## The density of states near the Fermi level and maximum atomic spin moment of point defects in crystals that contain cobalt

The table below lists the density of states near the Fermi level and maximum atomic spin moment of 6 point defects in crystals that contain cobalt. All values were calculated with SOGGA in VASP. Before these calculations, the crystal structures had been relaxed with a different method, r2SCAN.

```
crystal	crystal structure	defect	DOS within 0.4 eV of the Fermi level (states/eV per atom)	max. spin moment of an atom (μB)
Fe3Co5Pd2	P3m1	16.7% Al	1.2	2.7
Mn2GaCo	F-43m	Ge-doped, cell of 32 atoms	1.1	3.1
Co	hcp	Ga-doped, cell of 36 atoms	1.0	1.6
In2CoAu2	P3m1	Li-doped, cell of 30 atoms	0.8	1.2
Al5Co4Pt	P4/mmm	Co-on-Al antisite (site 3 of 3), cell of 40 atoms	0.5	1.7
MnCo2Ge	Heusler	Re-doped, cell of 32 atoms	0.5	3.1
```

In this table, the density of states near the Fermi level and the maximum atomic spin moment are not related in any clear way.